Crystals that contain germanium: densities of states near the Fermi level

Below are densities of states near the Fermi level for 8 crystals that contain germanium. These are calculated values, obtained with LDA in GPAW. All structures had first been relaxed using PBE. The mean atomic mass is not a calculated result. It follows from the formula.

```
crystal    structure  mean atomic mass (u)  DOS within 0.2 eV of the Fermi level (states/eV per atom)
BaWGe         P4/nmm                 131.3                                                       0.46
GaGeBiSe4      I-4m2                  95.3                                                       0.31
TiTaSiGe          Cm                  82.4                                                       0.51
NiPdGe         P-62m                  79.2                                                       0.32
FeGe           P2_13                  64.2                                                       0.91
TiNi2Ge         Pmmn                  59.5                                                       0.52
ScFeGe         P-62m                  57.8                                                       1.15
Ni4Si3Ge3      P-6m2                  53.7                                                       0.30
```

- For ScFeGe the density of states near the Fermi level is 1.15 states/eV per atom, the highest value here. For Ni4Si3Ge3 it is 0.30 states/eV per atom, the lowest value.
- We find no clear trend of the mean atomic mass with the density of states near the Fermi level in this set.
- The 3 crystals that contain nickel have a mean density of states near the Fermi level of 0.38 states/eV per atom. The others have a mean of 0.67 states/eV per atom.